This table summarises the change in volume per atom, substitution energy, distance to the site's neighbours and density of states near the Fermi level of 6 indium-doped crystals. The values are not measured but were calculated with PBEsol in CP2K.

| crystal | crystal structure | defect | change in volume (%) | substitution energy (eV) | mean distance to neighbours (Å) | DOS within 0.4 eV of the Fermi level (states/eV per atom) |
|---|---|---|---|---|---|---|
| Ba3LiN | P6_3/mmc | In-doped, cell of 30 atoms | -2.49 | -0.9 | 4.0722 | 0.7 |
| AgSnSe2 | R-3m | In-doped, cell of 28 atoms | -0.64 | -0.1 | 2.8387 | 0.3 |
| Ti2SnC | P6_3/mmc | In-doped, +1.6% biaxial strain in the (0001) plane, cell of 32 atoms | 0.17 | 0.0 | 3.0831 | 0.5 |
| PtSb2 | Pa-3 | In-doped, cell of 24 atoms | 0.15 | 0.7 | 2.7717 | 0.3 |
| Hf2Al3Cu | R-3m | In-doped, cell of 24 atoms | 1.52 | 0.9 | 2.6720 | 0.7 |
| Hf2Ge | I4/mcm | In-doped, cell of 24 atoms | 1.77 | 1.8 | 2.8515 | 0.5 |

- Of the crystals listed, In-doped Hf2Ge has the highest substitution energy, at 1.8 eV, and In-doped Ba3LiN the lowest substitution energy, at -0.9 eV.
- A larger change in volume per atom is, for the most part, accompanied by a higher substitution energy.
- In-doped Ti2SnC departs from this tendency. Its change in volume per atom is larger than that of In-doped PtSb2 (0.17 % against 0.15 %), yet its substitution energy is lower (0.0 eV against 0.7 eV).

These defects are neutral. In each case the energy is for atoms exchanged with the pure elements.